## Table of formation energy, lattice parameter a and density for crystals of space group I-42d that contain selenium

We have now calculated the formation energy, lattice parameter a and density for 8 crystals of space group I-42d that contain selenium, using LDA in CP2K, and the results are collected in the table. The mean atomic mass in the table follows from the formula alone, so no calculation was needed for it.

```
crystal,mean atomic mass (u),formation energy (eV/atom),a (Å),density (g/cm³)
Mg2SeS,40,-1.30,5.7807,2.749
Zn2SeS,60,-0.81,5.4486,4.969
AlAgSe2,73,-0.59,5.8495,5.176
GaAgSe2,84,-0.41,5.8634,5.859
InCuSe2,84,-0.42,5.7310,5.907
InAgSe2,95,-0.36,6.0114,5.923
TlAgSe2,118,-0.14,6.0499,7.027
Hg2TeSe,152,-0.17,6.2789,8.162
```

At the top end of the lattice parameter a column is Hg2TeSe (6.2789 Å), and at the bottom end is Zn2SeS (5.4486 Å). As a rough rule here, the larger the lattice parameter a, the higher the formation energy.

A case that breaks the pattern is Mg2SeS next to Zn2SeS. Its lattice parameter a is larger, 5.7807 Å compared with 5.4486 Å, and still its formation energy is lower, -1.30 eV/atom compared with -0.81 eV/atom. The lattice parameter a grows steadily along AlAgSe2 5.8495 Å, GaAgSe2 5.8634 Å, InAgSe2 6.0114 Å, TlAgSe2 6.0499 Å, where only one element moves down its group.